We ran MACE-MPA-0 calculations in MACE for 9 crystals of space group P-3m1 that contain platinum. The table gives the resulting formation energy and mean nearest-neighbour distance for each of them.

```
crystal  formation energy (eV/atom)  mean nearest-neighbour distance (Å)
Ni5Pt                          0.04                                2.495
Pd2Pt                         -0.02                                2.790
FePtSe2                       -0.05                                2.572
Na2PtC2                       -0.12                                1.985
ZnPtSe2                       -0.18                                2.706
MnPtTe2                       -0.19                                2.840
CrPtSb2                       -0.21                                2.773
HgPt2S3                       -0.35                                2.447
Ga3Pt2                        -0.62                                2.541
```

MnPtTe2 stands out with the largest mean nearest-neighbour distance in the table (2.840 Å), and Na2PtC2 has the smallest mean nearest-neighbour distance (1.985 Å). We see no clear connection between the formation energy and the mean nearest-neighbour distance across these crystals.